The table lists the bulk modulus, volume per atom and density of 6 crystals with the zinc-blende structure, calculated with r2SCAN+D3(BJ)-ATM in the unnamed code.

```json
[
  {"crystal": "HgTe", "bulk modulus (GPa)": 42, "volume per atom (Å³)": 35.00, "density (g/cm³)": 7.8},
  {"crystal": "InSb", "bulk modulus (GPa)": 46, "volume per atom (Å³)": 34.75, "density (g/cm³)": 5.7},
  {"crystal": "InP", "bulk modulus (GPa)": 71, "volume per atom (Å³)": 25.48, "density (g/cm³)": 4.8},
  {"crystal": "InAs", "bulk modulus (GPa)": 60, "volume per atom (Å³)": 28.16, "density (g/cm³)": 5.6},
  {"crystal": "HgSe", "bulk modulus (GPa)": 52, "volume per atom (Å³)": 29.19, "density (g/cm³)": 8.0},
  {"crystal": "TaC", "bulk modulus (GPa)": 240, "volume per atom (Å³)": 13.85, "density (g/cm³)": 11.6}
]
```

Reversing the order by volume per atom gives the order by bulk modulus, with no crystal out of place. The highest bulk modulus belongs to TaC, the lowest to HgTe. The bulk modulus decreases at every step of the series InP 71 GPa, InAs 60 GPa, InSb 46 GPa, where one element moves down a group.